**Computed distance to the site's neighbours and maximum gap near the Fermi level for point defects in crystals that contain cadmium**

The table holds 17 point defects in crystals that contain cadmium with their distance to the site's neighbours and maximum gap near the Fermi level, all calculated with LDA using SIESTA 5.4.2.

```
crystal,crystal structure,defect,mean distance to neighbours (Å),max. gap near the Fermi level (eV)
ZnIn4CdO8,F-43m,12.5% N,2.1471,0.42
CdHgS2,R3m,"Ga-doped, cell of 28 atoms",2.3276,0.21
CdSnP2,I-42d,"Ge-doped, cell of 40 atoms",2.3548,0.47
CdAs2,I4_122,"Cu-doped, cell of 24 atoms",2.4384,0.36
ZnCd3Se4,P-43m,"Li-doped, cell of 32 atoms",2.4620,0.91
Mg3ZnCd2Se6,Cm,16.7% P,2.4869,1.23
CdS,zinc blende,"As-doped, cell of 32 atoms",2.5275,0.87
CdP2,Pna2_1,"In-doped, cell of 24 atoms",2.5697,1.28
Mg2ZnCdO4,P3m1,25% Cl,2.5778,0.32
Zn3CdSe2S2,P3m1,8.33% In,2.6034,0.63
Cd2SeS,P3m1,"In-doped, −2.4% biaxial strain in the (0001) plane, cell of 36 atoms",2.6177,0.70
HgCdTe2,R3m,"Li-doped, cell of 28 atoms",2.6582,0.35
Cd5Se2S3,R3m,11.1% Cl,2.7310,0.46
CdTe,R3m,"25% Cl, +1% biaxial strain in the (111) plane",2.7459,0.32
CdCu2SnTe4,I-42m,"Mg-doped, cell of 32 atoms",2.7667,0.51
CdZnS2,P3m1,25% I,2.8815,0.86
Zn3Cd2Te5,I-4m2,10% I,2.8824,0.82
```

There is no clear trend linking the distance to the site's neighbours to the maximum gap near the Fermi level across these rows.